Each row is one of 15 point defects in crystals that contain gallium. The columns give substitution energy and gap between filled and empty levels. Every value was calculated with HSE06, using the unnamed plane-wave code.

```
crystal      crystal structure                      defect  substitution energy (eV)  gap between filled and empty levels (eV)
GaN                   wurtzite   V-doped, cell of 48 atoms                    −0.683                                       2.3
Mg2GaCuSe4               I-42m   S-doped, cell of 40 atoms                    −0.228                                       2.3
GaIn4SbP4                  R3m  Se-doped, cell of 30 atoms                     0.305                                       0.0
Ga4CdSb4Se                 R3m   S-doped, cell of 30 atoms                     0.428                                       0.0
GaInTe2                 I4/mcm  Cd-doped, cell of 32 atoms                     0.712                                       0.0
Ga4SnSb2Te               I-42m  Bi-doped, cell of 32 atoms                     1.152                                       0.0
GaCd2AgTe4               I-42m  Sn-doped, cell of 32 atoms                     1.338                                       0.0
Ga3InP4                   Amm2  Cd-doped, cell of 32 atoms                     1.432                                       0.0
GaAgTe2                  I-42d  Ge-doped, cell of 32 atoms                     1.688                                       0.0
Al4Ga2Sb5As               P3m1  Si-doped, cell of 48 atoms                     1.790                                       0.0
ZnGa2S4                  P-42m   P-doped, cell of 28 atoms                     2.041                                       1.8
Ga2O3                     C2/m  Rh-doped, cell of 30 atoms                     2.537                                       3.2
ZnGa2O4                 spinel  As-doped, cell of 28 atoms                     4.129                                       2.1
Ca2Ga2O5                  Ima2  Se-doped, cell of 36 atoms                     4.743                                       3.3
Ga4InCu3O8                Pmm2  Pb-doped, cell of 32 atoms                     4.906                                       0.0
```

No clear trend links the substitution energy to the gap between filled and empty levels here. No crystal here exceeds Pb-doped Ga4InCu3O8 in substitution energy, at 4.906 eV. None falls below V-doped GaN, at −0.683 eV.